Listed below are 8 oxygen interstitials in crystals that contain sulfur with their defect formation energy and gap between filled and empty levels, as obtained from PBEsol calculations in Quantum ESPRESSO.

```json
[
  {"crystal": "Na2Be3S4", "crystal structure": "P-6m2", "defect": "O interstitial, cell of 28 atoms", "defect formation energy (eV)": -2.367, "gap between filled and empty levels (eV)": 2.48},
  {"crystal": "BaS", "crystal structure": "rock salt", "defect": "O interstitial, cell of 33 atoms", "defect formation energy (eV)": -1.074, "gap between filled and empty levels (eV)": 2.04},
  {"crystal": "BaNa4S2Br2", "crystal structure": "P4/mmm", "defect": "O interstitial, cell of 37 atoms", "defect formation energy (eV)": -1.059, "gap between filled and empty levels (eV)": 2.08},
  {"crystal": "Be4CdSe2S3", "crystal structure": "R3m", "defect": "O interstitial, cell of 31 atoms", "defect formation energy (eV)": -0.917, "gap between filled and empty levels (eV)": 1.44},
  {"crystal": "Mg3SeS2", "crystal structure": "I-4m2", "defect": "O interstitial, cell of 31 atoms", "defect formation energy (eV)": -0.780, "gap between filled and empty levels (eV)": 2.37},
  {"crystal": "Ge6TeSe2S3", "crystal structure": "P3m1", "defect": "O interstitial, cell of 37 atoms", "defect formation energy (eV)": -0.575, "gap between filled and empty levels (eV)": 0.00},
  {"crystal": "In2CS", "crystal structure": "R3m", "defect": "O interstitial, cell of 29 atoms", "defect formation energy (eV)": -0.540, "gap between filled and empty levels (eV)": 0.05},
  {"crystal": "Zn3CdSeS3", "crystal structure": "P3m1", "defect": "O interstitial, cell of 33 atoms", "defect formation energy (eV)": -0.139, "gap between filled and empty levels (eV)": 0.72}
]
```

Of all entries, the O interstitial in Na2Be3S4 has the largest gap between filled and empty levels, 2.48 eV, and the O interstitial in Ge6TeSe2S3 the smallest gap between filled and empty levels, 0.00 eV. A larger gap between filled and empty levels mostly goes with a lower defect formation energy in this set.

The tendency does not hold in every case. Compare the O interstitial in Mg3SeS2 and the O interstitial in BaS: the former has the larger gap between filled and empty levels (2.37 eV against 2.04 eV), but its defect formation energy is higher (-0.780 eV against -1.074 eV). The O interstitial in Zn3CdSeS3 and the O interstitial in Ge6TeSe2S3 also depart from the tendency. The O interstitial in Zn3CdSeS3 has the larger gap between filled and empty levels (0.72 eV vs. 0.00 eV) but the higher defect formation energy (-0.139 eV vs. -0.575 eV).

The defects considered carry no charge. Atoms added or removed are exchanged with the pure elements.